**Crystals of space group I4/mmm that contain bismuth: elastic constant C33, Young's modulus, bulk modulus and density**

The table below lists 16 crystals of space group I4/mmm that contain bismuth with their elastic constant C33, Young's modulus, bulk modulus and density, all of them calculated with MACE-MPA-0 in MACE.

| crystal | C33 (GPa) | Young's modulus (GPa) | bulk modulus (GPa) | density (g/cm³) |
|---|---|---|---|---|
| Bi2SeO2 | 130 | 50.89 | 88 | 9.214 |
| SrMnPbBi | 42 | 39.44 | 30 | 7.703 |
| BaRu2Bi2 | 76 | 78.78 | 63 | 9.862 |
| BaLaBi | 53 | 38.06 | 26 | 6.728 |
| YMnBi2 | 80 | 60.58 | 57 | 9.017 |
| CsLaBi | 31 | 25.04 | 18 | 5.696 |
| BaMnBiP | 71 | 59.69 | 32 | 6.629 |
| NaLaBi | 53 | 32.84 | 24 | 5.699 |
| AgPt2BiO4 | 412 | 107.87 | 154 | 11.525 |
| Sr4Bi2O | 77 | 63.66 | 40 | 5.811 |
| PtBi2 | 43 | 24.02 | 42 | 13.135 |
| K5Sr2Bi3 | 17 | 20.42 | 14 | 3.700 |
| Ba3Bi2O6 | 110 | 88.36 | 67 | 7.003 |
| Bi2TeO2 | 111 | 86.92 | 87 | 9.323 |
| RbLaBi | 34 | 28.77 | 19 | 5.597 |
| NaYBi | 78 | 57.36 | 35 | 6.141 |

PtBi2 comes out with the highest density in the table, 13.135 g/cm³, while K5Sr2Bi3 has the lowest, 3.700 g/cm³. Looking across the table, a higher bulk modulus tends to come with a higher density. An exception is Bi2SeO2: its bulk modulus is higher than that of PtBi2 (88 GPa against 42 GPa), yet its density is lower (9.214 g/cm³ against 13.135 g/cm³). The mean density is 5.738 g/cm³ for the 3 crystals that contain strontium and 8.121 g/cm³ for all the rest.